### Crystals that contain chlorine: minimum direct gaps

Calculations with HSE06 in PySCF 2.15.1 provided the minimum direct gaps of 16 crystals that contain chlorine, which are summarized in the table below. The crystal structures used here had been relaxed beforehand with PBE. Only the mean atomic mass is not a calculated quantity here. It is fixed by the formula.

```
crystal	structure	minimum direct gap (eV)	mean atomic mass (u)
Pb2SbCl	P3m1	0.9	143
Ag3BrCl2	P-6m2	1.5	79
CsSnI2Cl	Pmmm	2.5	108
Tl2PdCl4	P4/mmm	2.9	94
CsPbI2Cl	Pmmm	3.1	126
TlCl	rock salt	3.2	120
Cs2PdCl4	P4/mmm	3.2	73
KCdCl3	cubic perovskite	3.5	52
AlCl3	R-3c	4.4	33
Rb3BrCl2	P-6m2	5.4	68
LaCl3	P6_3/m	5.7	61
CsK3Cl4	Pm-3m	5.8	49
CsRbCl2	P4/mmm	6.2	72
LiCl	CsCl type	6.5	21
RbClO4	F-43m	7.0	31
LiCl	zinc blende	7.1	21
```

Among these crystals, LiCl (zinc blende) has the largest minimum direct gap (7.1 eV), while Pb2SbCl has the smallest (0.9 eV). The minimum direct gap and the mean atomic mass tend to move in opposite directions: a larger minimum direct gap usually comes with a lower mean atomic mass. Not every pair follows the rule. For CsRbCl2 the minimum direct gap is 6.2 eV and for AlCl3 it is 4.4 eV, yet the mean atomic mass of CsRbCl2 (72 u) is higher than that of AlCl3 (33 u). Averaged over the 3 crystals that contain rubidium, the minimum direct gap is 6.2 eV. For the remaining crystals the average is 3.9 eV.